## Survey of electron affinity, ionisation energy and band gap across films that contain nitrogen

The 12 films that contain nitrogen considered here were each calculated with PBEsol+D3(BJ), using GPAW, and their electron affinity, ionisation energy and band gap are collected in the table. Structural relaxation was carried out beforehand with a different method, PBEsol.

```
crystal	crystal structure	film	electron affinity (eV)	ionisation energy (eV)	band gap (eV)
LiMgN(101)	P4_2/mmc	11.5 Å	1.94	3.22	1.280
CaGeN2(110)	I-42d	5.7 Å	2.63	4.40	1.766
AlGaPN(11-20)	P3m1	3.5 Å	3.17	5.68	2.504
AlN(110)	zinc blende	7.7 Å	3.20	5.53	2.337
In2PN(11-20)	P3m1	3.8 Å	3.50	5.28	1.780
Si3N4(0001)	P6_3/m	7.3 Å	3.88	5.82	1.940
GaN(110)	zinc blende	9.5 Å	4.19	5.87	1.679
Ga2PN(11-20)	P3m1	7.0 Å	4.23	5.35	1.118
Ga4Sb2AsN(11-20)	–	8 Å, N at the surface	4.25	4.57	0.323
Al2PN(11-20)	R3m	5.2 Å	4.45	5.23	0.773
Ga3As2N(11-20)	P3m1	5.6 Å	4.46	5.09	0.629
ZnSiN2(11-20)	P3m1	4.6 Å	4.48	5.65	1.163
```

ZnSiN2(11-20) shows the largest electron affinity in the set, 4.48 eV, while the smallest electron affinity, 1.94 eV, is found for LiMgN(101). On the whole, a larger electron affinity is accompanied by a smaller band gap. One departure from the trend concerns Si3N4(0001) and LiMgN(101). With 3.88 eV against 1.94 eV, Si3N4(0001) has the larger electron affinity, but its band gap (1.940 eV) is larger than that of LiMgN(101) (1.280 eV).